# A look at the volume per atom, density and formation energy of crystals that contain antimony

For this comparison I took 15 crystals that contain antimony and calculated their volume per atom, density and formation energy with rev-vdW-DF2, using VASP. Unlike the other values, the mean atomic mass comes straight from the chemical formula.

\begin{tabular}{lrrrrr}
\hline
crystal & structure & volume per atom (Å³) & mean atomic mass (u) & density (g/cm³) & formation energy (eV/atom) \\
\hline
Al2TlSbC & P4mm & 22.57 & 78.42 & 5.8 & 0.2858 \\
HgGeSb2Te5 & P3m1 & 30.24 & 128.30 & 7.0 & -0.0921 \\
Al2B4SbN5 & Amm2 & 12.60 & 24.08 & 3.2 & -0.4363 \\
AgSbNCl & R3m & 18.61 & 69.77 & 6.2 & 0.0940 \\
B5Sb3N8 & Pmm2 & 13.21 & 33.21 & 4.2 & 0.0156 \\
Bi5SbTe4S5 & Cm & 29.84 & 122.49 & 6.8 & -0.3183 \\
GeSnSb8Te14 & P2/m & 32.00 & 122.99 & 6.4 & -0.1462 \\
GeSnSb4Te4S4 & Cm & 28.38 & 94.07 & 5.5 & -0.2277 \\
Mn2Sb2Te5 & P-3m1 & 28.62 & 110.16 & 6.4 & -0.0497 \\
BiSb5Te7Se2 & Cm & 31.97 & 124.59 & 6.5 & -0.1672 \\
Sn2SbAsTe5 & P3m1 & 31.10 & 119.12 & 6.4 & -0.1647 \\
BSbN2 & R3m & 10.78 & 40.15 & 6.2 & 0.2507 \\
Ge4Sb3Br3 & P2\_1/m & 29.12 & 89.55 & 5.1 & -0.1501 \\
Sb2TeSe2 & R3m & 28.88 & 105.81 & 6.1 & -0.2337 \\
Ga3B3Sb2N4 & P3m1 & 14.94 & 45.10 & 5.0 & 0.3534 \\
\hline
\end{tabular}

Of all the crystals in the table, HgGeSb2Te5 has the highest density, 7.0 g/cm³. The lowest density, 3.2 g/cm³, belongs to Al2B4SbN5. Crystals with a higher mean atomic mass mostly turn out to have a higher density as well. The rule does not hold for Ge4Sb3Br3 compared with BSbN2. Its mean atomic mass is higher (89.55 u versus 40.15 u), but its density is lower (5.1 g/cm³ versus 6.2 g/cm³). Although the atoms of Ge4Sb3Br3 are heavier than those of BSbN2, it ends up less dense. Each atom in Ge4Sb3Br3 occupies 29.12 Å³, while in BSbN2 it occupies 10.78 Å³, and with density defined as mean atomic mass over volume per atom, this difference in volume decides the matter. If I separate the 4 crystals that contain boron from the others, their mean density comes to 4.7 g/cm³, compared with 6.2 g/cm³.